### Effective electron mass, effective hole mass and band gap calculated for crystals of two elements

CP2K calculations at the LDA level were carried out for 9 crystals of two elements, and the resulting effective electron mass, effective hole mass and band gap are tabulated below. All crystal structures had first been relaxed with r2SCAN+D3(BJ) before the values were calculated. Mean atomic masses are obtained from the formulas alone and were not calculated. With LDA, band gaps are usually obtained smaller than those measured.

```
crystal  structure  electron mass (mₑ)  mean atomic mass (u)  hole mass (mₑ)  band gap (eV)
Bi2Te3        R-3m                 0.1                 160.2             0.1           0.35
GaSe        P6_3mc                 0.1                  74.3             0.2           0.68
GaSe      P6_3/mmc                 0.1                  74.3             0.2           0.70
GaTe          C2/m                 0.2                  98.7             0.3           0.86
AsS         P2_1/c                 0.8                  53.5             1.2           1.45
HgBr        I4/mmm                 0.3                 140.2             0.6           1.70
PbI2     CdI2 type                 0.3                 153.7             0.9           2.05
Sb2O3        Fd-3m                 0.8                  58.3             1.8           3.13
SiBr4       P2_1/c                 0.8                  69.5             2.4           3.81
```

The band gap ranges from 0.35 eV for Bi2Te3 to 3.81 eV for SiBr4. The effective hole mass is mostly larger where the band gap is larger. Against this trend, the effective hole mass of HgBr (0.6 mₑ) is smaller than that of AsS (1.2 mₑ), even though the band gap of HgBr (1.70 eV) is larger than that of AsS (1.45 eV). For the 3 crystals that contain gallium, the band gap averages 0.75 eV, whereas the remaining crystals average 2.08 eV.